Calculated with HISS in the unnamed code, the maximum atomic spin moment and gap between filled and empty levels of 6 point defects in crystals that contain selenium are summarized in the following table. Prior to these calculations, all structures were relaxed with HSE06.

| crystal | crystal structure | defect | max. spin moment of an atom (μB) | gap between filled and empty levels (eV) |
|---|---|---|---|---|
| Ga2SeS2 | I4_1md | Ga vacancy, cell of 39 atoms | 0.360 | 2.18 |
| Mg2GaCuSe4 | I-42m | Cl-doped, cell of 40 atoms | 0.283 | 0.99 |
| MgSe | zinc blende | middle pair of Mn dopants, cell of 54 atoms | 4.598 | 3.82 |
| Ga2TeSe2 | I4_1md | As-doped, cell of 30 atoms | 0.468 | 1.60 |
| ScSiSe3 | – | Tl-doped, sheet, cell of 40 atoms | 0.180 | 1.34 |
| BaSc2Se4O12 | P-1 | Fe-doped, cell of 38 atoms | 3.097 | 3.50 |

Crystals with a larger gap between filled and empty levels tend to have a larger maximum atomic spin moment as well. One departure from this trend involves the Ga vacancy in Ga2SeS2 and As-doped Ga2TeSe2: although the gap between filled and empty levels of the Ga vacancy in Ga2SeS2 is larger (2.18 eV versus 1.60 eV), its maximum atomic spin moment, 0.360 μB, is smaller than that of As-doped Ga2TeSe2, 0.468 μB. At 3.82 eV, the gap between filled and empty levels of MgSe (middle pair of Mn dopants) is the largest in the table. That of Cl-doped Mg2GaCuSe4, 0.99 eV, is the smallest.